For 14 films that contain platinum we calculated the density of states near the Fermi level and work function with PBE, using CP2K 2026.2. The results are collected in the table below. Structural relaxation was done separately, with PBEsol, ahead of the calculations reported here.

| crystal | crystal structure | film | DOS within 0.2 eV of the Fermi level (states/eV per atom) | work function (eV) |
|---|---|---|---|---|
| Ga2Pt(110) | antifluorite | 6.3 Å | 0.632 | 4.516 |
| Al2Pt(110) | antifluorite | 10.4 Å | 0.458 | 4.510 |
| CuPtO2(110) | Pmna | 6.6 Å | 0.719 | 5.077 |
| PtIr(010) | Pmmn | 11.6 Å | 1.408 | 5.625 |
| TiPtSi2(100) | Pmn2_1 | 8.0 Å | 0.471 | 4.501 |
| PtRu2(0001) | – | 13 Å, Pt at the surface | 0.947 | 5.470 |
| NiPtSi2(010) | – | 12 Å, Pt at the surface | 0.489 | 4.712 |
| GaIn3Pt2(111) | – | 15 Å, Ga at the surface | 0.434 | 4.331 |
| PtSi(010) | Pnma | 7.2 Å | 0.361 | 4.902 |
| BaPtSi(001) | P2_13 | 6.6 Å | 0.419 | 3.104 |
| NiCu2Pt(010) | C2/m | 3.9 Å | 1.482 | 4.774 |
| PdPtGe2(010) | P2_1/m | 5.5 Å | 0.466 | 4.524 |
| Pt2Si3(0001) | P6_3/mmc | 18.0 Å | 0.315 | 4.295 |
| PdPtSi2(100) | Pmn2_1 | 3.6 Å | 0.627 | 4.867 |

Sorting by work function and by density of states near the Fermi level gives broadly similar orders, since crystals with a larger work function tend to have a higher density of states near the Fermi level. PtSi(010) and Ga2Pt(110) go against this tendency. The work function of PtSi(010) (4.902 eV) is larger than that of Ga2Pt(110) (4.516 eV), yet its density of states near the Fermi level (0.361 states/eV per atom) is lower than the density of states near the Fermi level of Ga2Pt(110) (0.632 states/eV per atom). NiCu2Pt(010) and PdPtSi2(100) are close in work function, at 4.774 eV and 4.867 eV, while their density of states near the Fermi level differs noticeably: 1.482 states/eV per atom for NiCu2Pt(010), 0.627 states/eV per atom for PdPtSi2(100). The highest density of states near the Fermi level in the table belongs to NiCu2Pt(010), and the lowest density of states near the Fermi level belongs to Pt2Si3(0001). The 6 crystals that contain silicon have a mean density of states near the Fermi level of 0.447 states/eV per atom. The others average 0.818 states/eV per atom.